### Comparison of maximum shift of a host atom and maximum gap near the Fermi level across point defects in crystals that contain molybdenum

The following values of maximum shift of a host atom and maximum gap near the Fermi level were computed for 10 point defects in crystals that contain molybdenum. All calculations were performed with PBEsol in the unnamed code.

\begin{tabular}{lrrrr}
\hline
crystal & crystal structure & defect & max. shift of a host atom (Å) & max. gap near the Fermi level (eV) \\
\hline
MoO3 & Pnna & O interstitial, cell of 33 atoms & 0.658 & 1.334 \\
MoTe4Br & – & Te vacancy (site 1 of 4), sheet, cell of 35 atoms & 0.501 & 0.688 \\
Na2MoO4 & spinel & Mo vacancy, cell of 27 atoms & 0.487 & 1.912 \\
MoPbO4 & I4\_1/a & Mo interstitial, cell of 25 atoms & 0.434 & 0.824 \\
Sr2ZnMoO6 & I4/m & O vacancy (6-fold site), cell of 29 atoms & 0.341 & 1.911 \\
KMo3Se3 & P6\_3/m & Mo vacancy, cell of 27 atoms & 0.302 & 0.254 \\
Ba3SrMo4O16 & P1 & O vacancy (site 7 of 16), cell of 23 atoms & 0.295 & 2.529 \\
LiGaMo2O8 & P-1 & O vacancy (site 6 of 8), cell of 23 atoms & 0.291 & 1.518 \\
WMo2S6 & – & S vacancy, sheet, cell of 35 atoms & 0.087 & 1.188 \\
W2MoS6 & – & S vacancy (next to 2 Mo and 1 W), sheet, cell of 26 atoms & 0.066 & 1.032 \\
\hline
\end{tabular}

If the crystals are sorted by maximum gap near the Fermi level, the values of maximum shift of a host atom show no recognisable trend. The table may be divided into the 6 crystals that contain oxygen and the others. The mean maximum shift of a host atom is 0.418 Å in the first group and 0.239 Å in the second. At one end of the range lies the O interstitial in MoO3, whose maximum shift of a host atom of 0.658 Å is the largest in the table. At the other end lies the S vacancy in W2MoS6, with 0.066 Å.